The table lists the minimum direct gap and lattice parameter a of 8 crystals of space group I4/mmm that contain oxygen, calculated with LDA in GPAW.

```
crystal  minimum direct gap (eV)  a (Å)
Ba2PbO4                      2.1   4.26
Hf2N2O                       2.1   3.95
Bi2SeO2                      1.5   3.84
BaO2                         1.9   3.75
Ba2ZrO4                      3.2   4.13
Ti2N2O                       0.9   3.73
Ba2GeO4                      3.0   3.95
Zr2N2O                       1.9   3.95
```

In most cases, a crystal with a larger minimum direct gap also shows a larger lattice parameter a. The tendency does not hold for Ba2GeO4 and Ba2PbO4. Although Ba2GeO4 has a larger minimum direct gap (3.0 eV against 2.1 eV), its lattice parameter a is smaller than that of Ba2PbO4 (3.95 Å against 4.26 Å). The minimum direct gap ranges from 0.9 eV for Ti2N2O to 3.2 eV for Ba2ZrO4.